We start with a table of 7 films that contain aluminium. Its columns show the electron affinity, band gap and ionisation energy, each calculated with GPAW at the r2SCAN level.

| crystal | crystal structure | film | electron affinity (eV) | band gap (eV) | ionisation energy (eV) |
|---|---|---|---|---|---|
| Al2GaAs3(11-20) | P3m1 | 6.0 Å | 4.90 | 0.6 | 5.54 |
| Al4AsP3(010) | Cm | 3.9 Å | 3.63 | 2.6 | 6.21 |
| AlGaBAs3(11-20) | P3m1 | 7.7 Å | 4.27 | 1.1 | 5.35 |
| Al2Ge2O7(001) | C2/c | 9.1 Å | 4.07 | 4.2 | 8.29 |
| Al4GeO8(001) | C2/m | 22.7 Å | 4.05 | 2.8 | 6.87 |
| AlSb(110) | zinc blende | 13.2 Å | 4.10 | 1.0 | 5.10 |
| Al2GaSbAs2(100) | I-4m2 | 6.3 Å | 4.87 | 0.3 | 5.14 |

Of the crystals in the table, Al2GaAs3(11-20) has the largest electron affinity, at 4.90 eV, and Al4AsP3(010) has the smallest, at 3.63 eV. Broadly speaking, where the electron affinity is larger, the band gap is smaller. Compare Al2Ge2O7(001) with Al4AsP3(010). Although Al2Ge2O7(001) has the larger electron affinity of the two (4.07 eV and 3.63 eV), its band gap of 4.2 eV is larger than the 2.6 eV of Al4AsP3(010). Among the crystals in the table, 3 contain gallium. Their mean electron affinity is 4.68 eV, whereas the mean for the others is 3.96 eV. The electron affinity of Al4GeO8(001) is 4.05 eV, very close to the 4.10 eV of AlSb(110). Their band gap, on the other hand, is quite different, at 2.8 eV and 1.0 eV.